The table below lists the volume per atom, shear modulus, bulk modulus and Debye temperature of 6 crystals of space group P-4m2, which I calculated with PBE in VASP 6.6.1.

```
crystal     volume per atom (Å³)  shear modulus (GPa)  bulk modulus (GPa)  elastic Debye temperature (K)
InBAs2                      20.9                   41               73.91                          328.7
Cu3Ag3N2                    17.1                   24               89.07                          246.6
Li2ZnCdAs2                  19.5                   34               50.14                          322.4
GaBAs2                      18.5                   64               86.92                          438.4
Zn2TeSe                     26.5                   24               49.38                          239.3
Si2GeSn                     24.8                   43               62.40                          365.3
```

Zn2TeSe has the largest volume per atom in the table, at 26.5 Å³, and Cu3Ag3N2 the smallest volume per atom, at 17.1 Å³. The data show an inverse link between volume per atom and bulk modulus, although some crystals may not follow it. An example against the trend: InBAs2 has a larger volume per atom than Li2ZnCdAs2, 20.9 Å³ compared with 19.5 Å³, and still a higher bulk modulus, 73.91 GPa compared with 50.14 GPa. Mean volume per atom: 19.6 Å³ for the 3 crystals that contain arsenic, 22.8 Å³ for the others.